### Computed mean nearest-neighbour distance, Drude plasma energy and minimum optical phonon frequency for crystals of three elements

The table below gives mean nearest-neighbour distance, Drude plasma energy and minimum optical phonon frequency for 11 crystals of three elements. All values were obtained from PBE calculations carried out in VASP.

| crystal | mean nearest-neighbour distance (Å) | Drude plasma energy (eV) | min. optical phonon at Γ (cm⁻¹) |
|---|---|---|---|
| Al2CoRu (Heusler) | 2.541 | 5.59 | 214 |
| AlCoCu (half-Heusler) | 2.398 | 4.02 | 199 |
| ZnNiCu2 (P4/mmm) | 2.549 | 5.71 | 158 |
| RhIrO4 (Cmmm) | 1.972 | 3.31 | 158 |
| Sc3InN (Pm-3m) | 2.422 | 2.87 | 149 |
| MgInNi2 (Heusler) | 2.681 | 6.46 | 129 |
| CaPd2Si2 (I4/mmm) | 2.591 | 5.15 | 108 |
| LaPd2Si2 (I4/mmm) | 2.622 | 5.02 | 99 |
| Co2AgIr (P4/mmm) | 2.654 | 6.12 | 95 |
| BaZn2B2 (I4/mmm) | 2.430 | 4.83 | 94 |
| MgScAg2 (Heusler) | 2.929 | 5.19 | 82 |

The highest Drude plasma energy in the table belongs to MgInNi2 (6.46 eV), and the lowest to Sc3InN (2.87 eV). The mean nearest-neighbour distance and the Drude plasma energy broadly rise together: a larger mean nearest-neighbour distance usually goes with a higher Drude plasma energy. An example that departs from the trend is LaPd2Si2. Its mean nearest-neighbour distance of 2.622 Å lies above the 2.541 Å of Al2CoRu, yet its Drude plasma energy is lower: 5.02 eV against 5.59 eV.